### Calculated maximum zone-centre phonon frequency without LO shift and volume per atom for crystals of two elements

Below you will find maximum zone-centre phonon frequency without LO shift and volume per atom of 6 crystals of two elements. The numbers come from CHGNet 0.3.0+D3(BJ) calculations run in the chgnet package.

```json
[
  {"crystal": "GaSb", "structure": "zinc blende", "max. phonon at Γ, no LO shift (cm⁻¹)": 122, "volume per atom (Å³)": 28.310},
  {"crystal": "GaTe", "structure": "P-6m2", "max. phonon at Γ, no LO shift (cm⁻¹)": 189, "volume per atom (Å³)": 29.686},
  {"crystal": "GaSe", "structure": "P-6m2", "max. phonon at Γ, no LO shift (cm⁻¹)": 202, "volume per atom (Å³)": 23.793},
  {"crystal": "YF3", "structure": "ReO3 type", "max. phonon at Γ, no LO shift (cm⁻¹)": 341, "volume per atom (Å³)": 21.125},
  {"crystal": "HfO2", "structure": "P4_2/nmc", "max. phonon at Γ, no LO shift (cm⁻¹)": 636, "volume per atom (Å³)": 11.141},
  {"crystal": "GeO2", "structure": "Pa-3", "max. phonon at Γ, no LO shift (cm⁻¹)": 682, "volume per atom (Å³)": 8.894}
]
```

Sorting by maximum zone-centre phonon frequency without LO shift mostly sorts by volume per atom in reverse: crystals with a higher maximum zone-centre phonon frequency without LO shift generally show a smaller volume per atom. The trend breaks for GaTe and GaSb. With 189 cm⁻¹ against 122 cm⁻¹, the maximum zone-centre phonon frequency without LO shift of GaTe is higher, while its volume per atom of 29.686 Å³ is larger than the 28.310 Å³ of GaSb. The maximum zone-centre phonon frequency without LO shift is highest for GeO2, at 682 cm⁻¹, and lowest for GaSb, at 122 cm⁻¹.